Here the calculated transverse speed of sound and volume per atom are shown for 6 crystals of space group I4_1md. The values come from PET-OMat-S calculations carried out in UPET 0.3.1.

\begin{tabular}{lrr}
\hline
crystal & transverse speed of sound (km/s) & volume per atom (Å³) \\
\hline
NbN & 5.0 & 11.123 \\
ZrNbCN & 4.6 & 11.886 \\
TiNbCN & 5.0 & 10.634 \\
HfNbCN & 3.8 & 11.680 \\
VGeO4 & 4.8 & 10.011 \\
TaP & 3.3 & 15.930 \\
\hline
\end{tabular}

In this table, a larger volume per atom mostly goes along with a lower transverse speed of sound. VGeO4 and NbN are one counterexample. The volume per atom of NbN (11.123 Å³) is larger than that of VGeO4 (10.011 Å³), but the transverse speed of sound of NbN (5.0 km/s) is higher than that of VGeO4 (4.8 km/s). No steady trend in the volume per atom is seen in the series TiNbCN 10.634 Å³, ZrNbCN 11.886 Å³, HfNbCN 11.680 Å³, even though only one element is replaced by the next one down its group. The two ends of the volume per atom column are TaP, whose value of 15.930 Å³ is the largest, and VGeO4, whose value of 10.011 Å³ is the smallest.